The volume per atom, density and density of states near the Fermi level of 14 crystals of space group Imm2 are listed in the table below. All values were calculated at the PBE level with Quantum ESPRESSO.

| crystal | volume per atom (Å³) | density (g/cm³) | DOS within 0.2 eV of the Fermi level (states/eV per atom) |
|---|---|---|---|
| Si3Sn2 | 26.17 | 4.083 | 0.08 |
| SrZrAl2Ge2 | 21.42 | 4.885 | 0.27 |
| TiSiGe | 15.28 | 5.384 | 0.52 |
| Ga3AsN2 | 14.99 | 5.761 | 0.05 |
| GeSn3C2 | 21.64 | 5.792 | 0.30 |
| Nb2AsP | 16.87 | 7.180 | 0.18 |
| Zr2HfTiN4 | 11.44 | 8.436 | 0.29 |
| HfMoP2 | 16.18 | 8.630 | 0.20 |
| Hf2TiCN2 | 11.37 | 10.832 | 0.32 |
| ZrHf2CN2 | 12.17 | 11.101 | 0.27 |
| WMo3N2 | 12.22 | 11.320 | 0.55 |
| HfMoN2 | 11.03 | 11.383 | 0.37 |
| Al2CoPt2 | 14.05 | 11.891 | 0.65 |
| VNiPt | 13.13 | 12.848 | 0.84 |

The density ranges from 4.083 g/cm³ for Si3Sn2 to 12.848 g/cm³ for VNiPt. A larger volume per atom is generally accompanied by a lower density, although the trend is not strict. Contrary to this tendency, Al2CoPt2 has a larger volume per atom than Zr2HfTiN4 (14.05 Å³ against 11.44 Å³), while its density is higher (11.891 g/cm³ against 8.436 g/cm³). Despite its larger volume per atom, Al2CoPt2 is denser than Zr2HfTiN4 because its atoms are heavier on average, with a mean atomic mass of 100.6 u against 58.1 u. As the density is the mean atomic mass divided by the volume per atom, this fully accounts for the result. For the 3 crystals that contain germanium, the density averages 5.354 g/cm³, against 9.406 g/cm³ for all other entries.

With PBE, the calculated volumes typically exceed the measured ones by a small amount, which leads to slightly underestimated densities.